Effective electron mass and band gap of crystals of four elements

Here we collect the effective electron mass and band gap of 9 crystals of four elements. Every value was calculated with PBE, using CP2K. The crystal structures had been relaxed beforehand with r2SCAN.

| crystal | structure | electron mass (mₑ) | band gap (eV) |
|---|---|---|---|
| Sr2NbBiO6 | Amm2 | 2.70 | 3.341 |
| TaNb2VO10 | Pm | 1.73 | 1.737 |
| KNiPS4 | P4_2/mnm | 1.09 | 0.844 |
| Sc2Al2InN5 | Immm | 0.67 | 1.391 |
| KLaZr2O6 | Pmm2 | 0.62 | 3.206 |
| BaSrZr2O6 | Cmcm | 0.58 | 3.469 |
| ScAl2InO6 | R3 | 0.42 | 3.487 |
| Mg2ZrSnO6 | I4/m | 0.31 | 2.112 |
| Ge4SnTe4Se | Cm | 0.25 | 0.458 |

For these crystals, the band gap and the effective electron mass appear to vary independently of each other. Looking down the effective electron mass column, the largest value belongs to Sr2NbBiO6 (2.70 mₑ) and the smallest to Ge4SnTe4Se (0.25 mₑ).